The volume per atom, formation energy and maximum atomic spin moment shown here for 8 crystals that contain chromium were not measured but calculated, with PBE as implemented in VASP.

```
crystal,structure,volume per atom (Å³),formation energy (eV/atom),max. spin moment of an atom (μB)
Cr2FeSi2P10,P2_1/c,15.6,-0.180,1.74
Y3CrB7,Cmcm,11.6,-0.603,1.09
Cr8Co4AsP11,Pm,12.2,-0.518,1.46
CrRuWB2,Pnnm,10.4,-0.372,0.41
Ti6NbCrC4,P-6m2,12.7,-0.554,2.45
Cr2Al3Ag10,Immm,17.0,0.079,3.58
Ti3CrAl11Ga,P4mm,15.5,-0.323,2.17
Cr2W3Si3,Cmcm,13.7,-0.007,0.00
```

The volume per atom was largest for Cr2Al3Ag10, at 17.0 Å³, and smallest for CrRuWB2, at 10.4 Å³. The formation energy and the volume per atom tended to rise together: where the formation energy was higher, the volume per atom was usually larger as well. This did not hold for CrRuWB2 and Ti6NbCrC4. The formation energy of CrRuWB2, -0.372 eV/atom, exceeded that of Ti6NbCrC4, -0.554 eV/atom, but the volume per atom of CrRuWB2 was smaller, at 10.4 Å³ against 12.7 Å³.

PBE is known to give somewhat larger volumes than measurement, leading to slightly underestimated densities.